Crystals that contain cobalt and their calculated density and volume per atom

This table gives the density and volume per atom of 16 crystals that contain cobalt, as obtained from SevenNet-l3i5 calculations carried out in SevenNet 0.13.0. The mean atomic mass in the table is not a result of the calculations. It follows directly from the chemical formula.

| crystal | structure | mean atomic mass (u) | density (g/cm³) | volume per atom (Å³) |
|---|---|---|---|---|
| Ta2Co | I4/mcm | 140.28 | 14.944 | 15.6 |
| TaCo3 | R-3m | 89.44 | 12.354 | 12.0 |
| HfCoBi | half-Heusler | 148.80 | 11.372 | 21.7 |
| CoNiRu2 | Cm | 79.94 | 10.763 | 12.3 |
| CoPd2RuGe2 | P-6m2 | 86.35 | 10.239 | 14.0 |
| CoNiPt2Si4 | Pm | 77.52 | 9.468 | 13.6 |
| Co2NiAg | I4/mmm | 71.11 | 9.318 | 12.7 |
| HfCo5NiGe6 | Cmm2 | 74.43 | 9.311 | 13.3 |
| FeCo2Ge | Heusler | 61.59 | 8.675 | 11.8 |
| AlCo6Mo | P-6m2 | 59.57 | 8.641 | 11.4 |
| CoIr2Si6 | P-3m1 | 67.99 | 7.754 | 14.6 |
| CoNi3Cu8 | Pm-3m | 61.95 | 7.557 | 13.6 |
| V2MnCo | P4/mmm | 53.94 | 7.481 | 12.0 |
| CoSi | Pnma | 43.51 | 6.227 | 11.6 |
| MnCoSn2O6 | R3 | 44.73 | 6.120 | 12.1 |
| Li2MnCoP2 | P-4m2 | 31.62 | 3.919 | 13.4 |

In most cases, a higher density goes together with a higher mean atomic mass. A comparison of FeCo2Ge with CoIr2Si6 runs against this tendency: FeCo2Ge has a higher density (8.675 g/cm³ against 7.754 g/cm³), and yet its mean atomic mass, 61.59 u, is lower than the 67.99 u of CoIr2Si6. The lower density of CoIr2Si6 comes from the room its atoms take up: the volume per atom is 14.6 Å³, while that of FeCo2Ge is 11.8 Å³. As density is mean atomic mass over volume per atom, this outweighs the heavier atoms of CoIr2Si6. For the 3 crystals that contain manganese, the mean density comes to 5.840 g/cm³. The other crystals give a mean of 9.740 g/cm³.